# Basal-plane Drude plasma energy, c-axis phonon-limited resistivity at 300 K, volume per atom and electron mean free path at 300 K of crystals of space group P4/nmm

Listed below are 11 crystals of space group P4/nmm together with their basal-plane Drude plasma energy, c-axis phonon-limited resistivity at 300 K, volume per atom and electron mean free path at 300 K, each obtained from an r2SCAN calculation in the unnamed plane-wave code.

| crystal | basal-plane Drude plasma energy (eV) | c-axis phonon-limited resistivity at 300 K (μΩ cm) | volume per atom (Å³) | electron mean free path at 300 K (nm) |
|---|---|---|---|---|
| TiCu | 4.6 | 25.7 | 14.106 | 6 |
| ScHfSb | 3.9 | 113.0 | 22.833 | 4 |
| PtRu | 8.4 | 14.8 | 14.393 | 8 |
| PdRu | 8.1 | 18.1 | 14.228 | 7 |
| Nb2Pd | 5.3 | 32.5 | 17.006 | 6 |
| ScTiSi | 3.0 | 85.3 | 18.124 | 5 |
| RhRu | 9.5 | 10.7 | 13.617 | 6 |
| NiRu | 7.5 | 13.4 | 12.080 | 5 |
| NiPtGe | 3.7 | 14.0 | 13.576 | 26 |
| ZrAu | 4.7 | 21.0 | 19.921 | 9 |
| BaMgGa | 3.9 | 550.1 | 30.648 | 5 |

The volume per atom and the c-axis phonon-limited resistivity at 300 K broadly rise together: entries whose volume per atom is larger mostly have a c-axis phonon-limited resistivity at 300 K that is higher too. An exception is PtRu compared with TiCu: although the volume per atom of PtRu is larger (14.393 Å³ against 14.106 Å³), its c-axis phonon-limited resistivity at 300 K is lower (14.8 μΩ cm against 25.7 μΩ cm). ZrAu and Nb2Pd also run against the tendency, in that the larger volume per atom belongs to ZrAu (19.921 Å³, against 17.006 Å³ for Nb2Pd), while the c-axis phonon-limited resistivity at 300 K of ZrAu, 21.0 μΩ cm, is lower than the 32.5 μΩ cm found for Nb2Pd. Moving down the group within the series NiRu 13.4 μΩ cm, PdRu 18.1 μΩ cm, PtRu 14.8 μΩ cm, the c-axis phonon-limited resistivity at 300 K goes up at some steps and down at others. At 550.1 μΩ cm, the c-axis phonon-limited resistivity at 300 K of BaMgGa exceeds that of every other entry, and at 10.7 μΩ cm, the c-axis phonon-limited resistivity at 300 K of RhRu is below all the rest.